This entry collects the density of states near the Fermi level and formation energy of 16 crystals of space group R-3m that contain platinum. The values are results of PBE calculations performed with SIESTA.

```
crystal     DOS within 0.2 eV of the Fermi level (states/eV per atom)  formation energy (eV/atom)
Li2Al4NiPt                                                        0.3                     −0.6357
AlPt                                                              0.3                     −0.8124
NiPtSi4                                                           0.3                     −0.3336
Cu5Pt2                                                            0.4                     −0.0693
Li2NiAg4Pt                                                        0.4                     −0.0621
Li2Cd4NiPt                                                        0.4                     −0.2981
Li2Mg4NiPt                                                        0.4                     −0.3344
CuPt                                                              0.4                     −0.1485
Ca3CdPt3Pb                                                        0.5                     −0.2673
Al3Pt2                                                            0.5                     −0.3842
TiPtN2                                                            0.6                     −0.3071
FePt                                                              0.8                     −0.1409
Fe5Co3Pt2                                                         1.2                     −0.0594
Co2PtRh                                                           1.2                      0.0316
Mn3Fe5Pt2                                                         1.4                      0.0641
PdPt4                                                             1.9                     −0.0148
```

The density of states near the Fermi level generally increases with the formation energy. Where the formation energy is higher, the density of states near the Fermi level is for the most part higher too. The tendency does not hold for Cu5Pt2 and TiPtN2. With a formation energy of −0.0693 eV/atom, Cu5Pt2 lies above TiPtN2 at −0.3071 eV/atom, yet the density of states near the Fermi level of Cu5Pt2 is lower, with 0.4 states/eV per atom against 0.6 states/eV per atom. Of the crystals listed, 3 contain aluminium. Their mean formation energy is −0.6108 eV/atom, compared with −0.1492 eV/atom for the others. Some of these crystals exist only on paper, and calculations of this type do not indicate whether all of them can be produced.